This table collects calculated mean nearest-neighbour distance and density of states near the Fermi level for 15 films with (010) faces. The method throughout is PBEsol, and the program is the unnamed code.

| crystal | crystal structure | film | mean nearest-neighbour distance (Å) | DOS within 0.2 eV of the Fermi level (states/eV per atom) |
|---|---|---|---|---|
| Si3GeC(010) | Cm | 5.3 Å | 2.026 | 0.25 |
| Nb4CN(010) | P2_1/m | 9.3 Å | 2.104 | 0.76 |
| HfTiN(010) | Cmmm | 15.0 Å | 2.115 | 0.75 |
| CoNiSi2(010) | Pmc2_1 | 23.0 Å | 2.244 | 0.39 |
| CoNiSiGe(010) | Pmc2_1 | 11.6 Å | 2.257 | 0.37 |
| Pd3P(010) | – | 7 Å, Pd at the surface | 2.283 | 0.37 |
| MnCrAs2(010) | – | 12 Å, Cr at the surface | 2.350 | 0.70 |
| TiTaSi4(010) | Amm2 | 7.1 Å | 2.466 | 0.45 |
| ZrTiSi4(010) | Amm2 | 5.4 Å | 2.507 | 0.81 |
| HfPtSi2(010) | Pmn2_1 | 22.8 Å | 2.536 | 0.36 |
| LaPt2SiGe(010) | Pmm2 | 6.5 Å | 2.574 | 0.67 |
| La2Al2GaAs(010) | Imm2 | 8.7 Å | 2.682 | 0.60 |
| AlInBi2(010) | Amm2 | 9.1 Å | 2.945 | 0.63 |
| GaIn3Te4(010) | P-1 | 20.9 Å | 2.961 | 0.35 |
| InSn(010) | C2/m | 10.1 Å | 3.155 | 0.54 |

The density of states near the Fermi level ranges from 0.25 states/eV per atom for Si3GeC(010) to 0.81 states/eV per atom for ZrTiSi4(010). Sorting the table by the density of states near the Fermi level leaves the mean nearest-neighbour distance without any clear pattern. Averaged over the 3 crystals that contain titanium, the density of states near the Fermi level is 0.67 states/eV per atom, compared with 0.50 states/eV per atom for the rest.